### Point defects in crystals that contain carbon and their defect formation energy and gap between filled and empty levels

The table below lists the defect formation energy and gap between filled and empty levels of 8 point defects in crystals that contain carbon, as calculated with PBEsol in SIESTA.

```
crystal  crystal structure                                                                     defect  defect formation energy (eV)  gap between filled and empty levels (eV)
LaCI                     –                                         C vacancy, sheet, cell of 23 atoms                          1.00                                      0.00
AlInTeC                R3m                                          In interstitial, cell of 29 atoms                          3.06                                      0.00
SiSnC                 P3m1                          Sn-on-Si antisite (3-fold site), cell of 24 atoms                          1.33                                      0.00
SnC                  I-4m2  H interstitial, −1.5% biaxial strain in the (001) plane, cell of 33 atoms                          1.97                                      0.00
LiC                   Immm  H interstitial, −1.2% biaxial strain in the (001) plane, cell of 33 atoms                          1.04                                      0.03
TiSiC2                P3m1                          Ti-on-Si antisite (site 4 of 4), cell of 48 atoms                          0.02                                      0.84
GeSiC2                 R3m                 Ge-on-C antisite (next to 1 Ge and 3 Si), cell of 28 atoms                          3.23                                      1.17
SiC                 P6_3mc                           C-on-Si antisite (site 1 of 3), cell of 48 atoms                          3.00                                      1.38
```

The gap between filled and empty levels does not follow the defect formation energy in any evident way here. The Ge-on-C antisite in GeSiC2 shows the highest defect formation energy in the table (3.23 eV), while the lowest belongs to the Ti-on-Si antisite in TiSiC2 (0.02 eV).

Defect energies are given for neutral defects, with atoms exchanged with the pure elements.